Density of states near the Fermi level, change in volume per atom and distance to the site's neighbours of point defects in crystals that contain tantalum

The table lists density of states near the Fermi level, change in volume per atom and distance to the site's neighbours for 10 point defects in crystals that contain tantalum. All values were calculated with r2SCAN+SOC in the unnamed code.

```
crystal    crystal structure                      defect  DOS within 0.4 eV of the Fermi level (states/eV per atom)  change in volume (%)  mean distance to neighbours (Å)
TaV2             cubic Laves  Sn-doped, cell of 24 atoms                                                       1.09                 0.833                            3.028
Ta2GaC              P6_3/mmc  In-doped, cell of 32 atoms                                                       0.35                 1.223                            2.996
Ta                       bcc                     6.25% Y                                                       1.30                 2.685                            2.982
TiTaAl2               P4/mmm  Zn-doped, cell of 32 atoms                                                       0.57                −0.259                            2.838
Ta2Si                 I4/mcm                    12.5% Sn                                                       0.51                 2.633                            2.722
TaCo3             Cu3Au type                     12.5% W                                                       0.79                −0.464                            2.516
TaN                  WC type   S-doped, cell of 36 atoms                                                       0.08                 2.377                            2.338
Zr3TaC4                Pm-3m  Hf-doped, cell of 32 atoms                                                       0.21                −0.288                            2.303
Ta5B6                   Cmmm                     16.7% N                                                       0.25                 3.295                            2.144
TaW2Mo2C5               P3m1                    16.7% Mn                                                       0.26                −1.394                            2.142
```

At the top of the distance to the site's neighbours range is Sn-doped TaV2, with 3.028 Å. At the bottom is TaW2Mo2C5 with 16.7% Mn, with 2.142 Å. The distance to the site's neighbours and the density of states near the Fermi level tend to rise together. Crystals with a larger distance to the site's neighbours mostly have a higher density of states near the Fermi level. In-doped Ta2GaC goes against this trend. Its distance to the site's neighbours is larger than that of TaCo3 with 12.5% W, 2.996 Å against 2.516 Å. Yet its density of states near the Fermi level is lower, 0.35 states/eV per atom against 0.79 states/eV per atom. Sn-doped TaV2 and In-doped Ta2GaC have nearly the same distance to the site's neighbours: 3.028 Å and 2.996 Å. Their densities of states near the Fermi level differ clearly: 1.09 states/eV per atom and 0.35 states/eV per atom.